### Crystals of space group P4/mmm: maximum zone-centre phonon frequency without LO shift, bulk modulus, Debye temperature and elastic constant C44

Below are the maximum zone-centre phonon frequency without LO shift, bulk modulus, Debye temperature and elastic constant C44 of 9 crystals of space group P4/mmm. All values were calculated with MACE-MPA-0 using MACE.

```
crystal	max. phonon at Γ, no LO shift (cm⁻¹)	bulk modulus (GPa)	elastic Debye temperature (K)	C44 (GPa)
In3Ni9C	517.18	156	393.54	82
HfTaC2	637.61	329	597.72	212
Ba3Zr2HfO9	735.13	153	487.81	80
TaAlCo2	311.46	207	366.28	77
Zn2SO	340.58	96	417.32	46
TaAlC2	462.26	221	545.00	102
ZrHfSiB	406.47	142	403.04	38
Sr3Ti2RuO9	688.94	168	559.20	77
NdTiSO2	367.47	144	387.68	23
```

The table shows a tendency for a higher Debye temperature to go along with a higher maximum zone-centre phonon frequency without LO shift. Not every pair follows this. For HfTaC2, the Debye temperature is higher than for Ba3Zr2HfO9 (597.72 K against 487.81 K), but the maximum zone-centre phonon frequency without LO shift is lower (637.61 cm⁻¹ against 735.13 cm⁻¹). With 735.13 cm⁻¹, Ba3Zr2HfO9 has the highest maximum zone-centre phonon frequency without LO shift listed, while TaAlCo2 has the lowest at 311.46 cm⁻¹.